Scope: 13 crystals that contain boron. Quantities: maximum zone-centre phonon frequency without LO shift and minimum optical phonon frequency. All were calculated with MACE-MPA-0 in MACE 0.3.16.

| crystal | structure | max. phonon at Γ, no LO shift (cm⁻¹) | min. optical phonon at Γ (cm⁻¹) |
|---|---|---|---|
| Al2B3As5 | R3m | 471.6 | 44.1 |
| AgGeB4 | Pmmm | 519.3 | -221.3 |
| AlB2Sb2P | P3m1 | 589.3 | 11.3 |
| Mn2AlB | Pmn2_1 | 596.2 | 108.0 |
| ReTcB4 | C2/m | 662.1 | 121.7 |
| FeCo2NiB4 | Pm | 670.6 | 160.8 |
| SrAl2B2Se7 | R32 | 689.6 | -73.4 |
| B2PN | Cm | 783.9 | 218.6 |
| In5BN6 | Pmm2 | 935.6 | -512.6 |
| YIn4B3N8 | P3m1 | 1075.7 | -377.5 |
| LiB | NiAs type | 1175.5 | 125.7 |
| GdB5C | P4mm | 1347.2 | 14.2 |
| B3BiO6 | C2 | 1375.7 | 120.2 |

In this table the minimum optical phonon frequency and the maximum zone-centre phonon frequency without LO shift show no clear relation.

Negative frequencies in the table are imaginary frequencies. They show that the structure is not stable in this form.